We consider 8 zirconium vacancies. Their maximum shift of a host atom and outward shift of the neighbours were calculated at the LDA level with Quantum ESPRESSO 7.5 and are listed in the table.

| crystal | crystal structure | defect | max. shift of a host atom (Å) | mean outward shift of neighbours (Å) |
|---|---|---|---|---|
| Zr2AlC | P6_3/mmc | Zr vacancy, cell of 31 atoms | 0.16 | 0.134 |
| CaZrO3 | P3m1 | Zr vacancy, +2% biaxial strain in the (0001) plane, cell of 29 atoms | 1.02 | -0.291 |
| ZrAs | rock salt | Zr vacancy, cell of 31 atoms | 0.11 | -0.108 |
| ZrNi5 | F-43m | Zr vacancy, cell of 23 atoms | 0.03 | -0.013 |
| Ba2ZrTiO6 | Fm-3m | Zr vacancy, cell of 39 atoms | 0.14 | 0.100 |
| SrZrN2 | R-3m | Zr vacancy, cell of 27 atoms | 0.32 | 0.306 |
| ZrO2 | P4_2/nmc | Zr vacancy, cell of 23 atoms | 0.22 | 0.100 |
| ZrHfC2 | Pmmn | Zr vacancy, cell of 31 atoms | 0.10 | 0.091 |

The data give no clear sign that the outward shift of the neighbours depends on the maximum shift of a host atom. Of all entries, the Zr vacancy in CaZrO3 shows the largest maximum shift of a host atom and the Zr vacancy in ZrNi5 the smallest, at 1.02 Å and 0.03 Å respectively.